The following table gives the defect formation energy, maximum shift of a host atom and density of states near the Fermi level of 10 point defects in crystals that contain nitrogen. The values are results of r2SCAN calculations carried out in the unnamed plane-wave code.

| crystal | crystal structure | defect | defect formation energy (eV) | max. shift of a host atom (Å) | DOS within 0.4 eV of the Fermi level (states/eV per atom) |
|---|---|---|---|---|---|
| Ti3MoN2 | Imm2 | Ti interstitial, −3% biaxial strain in the (001) plane, cell of 31 atoms | 2.9 | 1.2 | 0.508 |
| Sc4InN3 | P6_3/mmc | Sc interstitial, cell of 49 atoms | 2.9 | 0.9 | 0.279 |
| MoN | P6_3mc | O interstitial, cell of 49 atoms | 3.3 | 0.4 | 0.342 |
| Zr3HfN4 | Imm2 | Hf vacancy, cell of 31 atoms | 4.2 | 0.1 | 0.263 |
| Zr3Hf2N5 | C2/m | Zr vacancy (site 1 of 2), cell of 29 atoms | 2.0 | 0.1 | 0.244 |
| Ti2AlN3 | C2/m | N vacancy (site 3 of 4), cell of 35 atoms | 3.3 | 0.1 | 0.257 |
| NbMoN2 | P-6m2 | Nb vacancy, cell of 47 atoms | 0.3 | 0.1 | 0.455 |
| TaNbN2 | P-6m2 | N vacancy, cell of 47 atoms | 3.1 | 0.0 | 0.209 |
| Zr5HfN6 | P2/m | N vacancy (site 2 of 4), cell of 23 atoms | 3.5 | 0.0 | 0.323 |
| Ti4C3N | Pm-3m | N-on-C antisite, cell of 32 atoms | -1.9 | 0.0 | 0.241 |

Of the crystals in the table, the Hf vacancy in Zr3HfN4 has the highest defect formation energy, at 4.2 eV, and the N-on-C antisite in Ti4C3N the lowest, at -1.9 eV. No clear relation between the defect formation energy and the density of states near the Fermi level appears in this table.

The defects considered carry no charge. Their energies are stated for atoms exchanged with the pure elements.